**Formation energy, shear modulus and density of crystals that contain zirconium from calculation**

The following table summarizes the formation energy, shear modulus and density calculated for 10 crystals that contain zirconium, where every calculation used PET-MAD-S 1.6 in UPET 0.3.1.

\begin{tabular}{lrrrr}
\hline
crystal & structure & formation energy (eV/atom) & shear modulus (GPa) & density (g/cm³) \\
\hline
Zr2TiAl & P4/mmm & -0.189 & 30.73 & 5.4 \\
ZrWTe4 & Pc & -0.269 & 20.94 & 7.8 \\
ZrHfIn3Au3 & Fmm2 & -0.347 & 32.03 & 12.6 \\
CaZrIn10Rh2 & Pmmm & -0.447 & 33.49 & 7.9 \\
ZrCdN2 & R-3m & -0.966 & 80.56 & 7.5 \\
ZrHfTi2N2 & Pm & -1.400 & 111.94 & 7.8 \\
ZrHf4TiN4 & Pm & -1.574 & 98.89 & 11.1 \\
Zr3HfTiN5 & Imm2 & -1.945 & 134.76 & 8.2 \\
Ba2Zr2N3F3 & P4mm & -2.482 & 48.12 & 5.5 \\
ZrNF & half-Heusler & -2.617 & 59.86 & 6.0 \\
\hline
\end{tabular}

Across the table, the formation energy generally runs opposite to the shear modulus: where the shear modulus is higher, the formation energy is usually lower. For ZrHfTi2N2 and Ba2Zr2N3F3 the tendency does not hold. With 111.94 GPa, the shear modulus of ZrHfTi2N2 is higher than the 48.12 GPa of Ba2Zr2N3F3, yet its formation energy, −1.400 eV/atom, is higher than −2.482 eV/atom. Of all entries, Zr3HfTiN5 shows the highest shear modulus, 134.76 GPa, and ZrWTe4 the lowest, 20.94 GPa. For the 6 crystals that contain nitrogen, the mean shear modulus amounts to 89.02 GPa, whereas the other crystals have a mean of 29.30 GPa.